Table of degree of spin polarisation near the Fermi level and maximum atomic spin moment for crystals of space group P3m1 that contain sulfur

The following table holds results for 13 crystals of space group P3m1 that contain sulfur, namely their degree of spin polarisation near the Fermi level and maximum atomic spin moment. These were computed with r2SCAN+rVV10 in VASP. The calculations start from structures that were relaxed earlier with PBE+D3(BJ). The mean atomic mass is taken from the formula of each crystal and does not come from the calculations.

| crystal | mean atomic mass (u) | degree of spin polarisation (%) | max. spin moment of an atom (μB) |
|---|---|---|---|
| PtReSeS3 | 92.7 | 16.49 | 0.670 |
| Re2TeSe2S | 115.0 | 32.94 | 0.786 |
| ZrV2Se5S | 68.9 | 69.46 | 1.364 |
| ReMoSe3S | 91.9 | 55.89 | 0.781 |
| V2Se3S | 61.8 | 33.47 | 1.066 |
| VSnSe2S2 | 65.3 | 73.70 | 1.384 |
| TiVSeS3 | 45.7 | 24.06 | 1.042 |
| VPbSe3S | 87.9 | 65.39 | 1.595 |
| TaReSe2S2 | 98.2 | 21.35 | 0.556 |
| VSnSe3S | 73.1 | 75.93 | 1.440 |
| ReMo2S6 | 63.4 | 68.29 | 0.809 |
| TaReSeS3 | 90.4 | 34.95 | 0.596 |
| ReMoTeS3 | 84.3 | 54.90 | 0.711 |

- The maximum atomic spin moment mostly follows the degree of spin polarisation near the Fermi level, so that a higher degree of spin polarisation near the Fermi level tends to come with a larger maximum atomic spin moment.
- One exception is ReMoTeS3 compared with TiVSeS3: its degree of spin polarisation near the Fermi level is higher, 54.90 % against 24.06 %, but its maximum atomic spin moment of 0.711 μB is smaller than the 1.042 μB of TiVSeS3.
- Looking at the degree of spin polarisation near the Fermi level column, VSnSe3S comes out on top with 75.93 % and PtReSeS3 at the bottom with 16.49 %.